## Table of energy above the bulk, layer spacing and mean nearest-neighbour distance for sheets that contain phosphorus

For 14 sheets that contain phosphorus, the energy above the bulk, layer spacing and mean nearest-neighbour distance given here were calculated with PBE+D3(BJ), using the unnamed plane-wave code.

```
crystal        form  energy above the bulk (J/m²)  layer spacing (Å)  mean nearest-neighbour distance (Å)
NiPS3      2 layers                          0.39               6.19                               2.1262
TiPS3      3 layers                          0.44               6.12                               2.1484
MgTiP2S6   2 layers                          0.36               6.29                               2.1580
AsPS3      2 layers                          0.36               4.73                               2.1690
Cu2WP2Cl2  2 layers                          0.45               5.13                               2.2741
AgBiP2Se6  4 layers                          0.38               6.57                               2.3366
SiGe5AsP5  3 layers                          0.52               6.17                               2.3458
GeP        3 layers                          0.56               5.97                               2.3582
As4P3I3    2 layers                          0.39               7.24                               2.4605
VBiP2Br2   2 layers                          0.42               5.77                               2.4865
MoPBr      2 layers                          1.11               6.22                               2.4962
MoPI       3 layers                          1.33               6.21                               2.5514
WPI        2 layers                          1.43               6.24                               2.5596
TiGePTe2   2 layers                          0.59               9.97                               2.6522
```

Although their mean nearest-neighbour distances are close (2.4865 Å for VBiP2Br2, 2.4962 Å for MoPBr), the energies above the bulk of VBiP2Br2 and MoPBr differ clearly: 0.42 J/m² against 1.11 J/m². The mean nearest-neighbour distance and the energy above the bulk tend to rise together: a larger mean nearest-neighbour distance usually comes with a higher energy above the bulk.

AgBiP2Se6 goes against this trend. Its mean nearest-neighbour distance is larger than that of TiPS3, 2.3366 Å against 2.1484 Å. Yet its energy above the bulk is lower, 0.38 J/m² against 0.44 J/m². A further case of this kind is As4P3I3 compared with Cu2WP2Cl2. Although As4P3I3 has the larger mean nearest-neighbour distance of the two, at 2.4605 Å against 2.2741 Å, its energy above the bulk is lower, at 0.39 J/m² against 0.45 J/m². For the 3 crystals in the table that contain iodine, the mean energy above the bulk comes to 1.05 J/m². The remaining crystals have a mean of 0.51 J/m².